Here are the calculated formation energy and volume per atom of 9 crystals that contain arsenic. Method: PBEsol, run in GPAW. The column with mean atomic mass needs no calculation. The formula fixes it.

```
crystal	structure	formation energy (eV/atom)	mean atomic mass (u)	volume per atom (Å³)
GeSnAsP	Cm	-0.02	74.31	20.7
AlIn2TlSbAs3	Cm	-0.12	100.94	28.5
AlIn3Sb2As2	Pm	-0.16	95.60	29.7
Ga3AlAs4	Cm	-0.33	66.98	23.0
Ca3ZrAs2C	P-6m2	-0.49	53.33	23.7
ZrCuSiAs	P4/nmm	-0.69	64.44	15.8
La2AsN	P3m1	-1.00	91.69	28.3
SrAs	P-62m	-1.07	81.27	30.0
CaSbAsO6	P312	-1.89	36.97	12.5
```

The volume per atom is largest for SrAs, with 30.0 Å³, and smallest for CaSbAsO6, with 12.5 Å³. Crystals with a larger volume per atom mostly have a higher mean atomic mass as well. The trend fails for Ca3ZrAs2C and GeSnAsP. Ca3ZrAs2C has the larger volume per atom of the two, 23.7 Å³ against 20.7 Å³. Still, its mean atomic mass is lower, at 53.33 u against 74.31 u.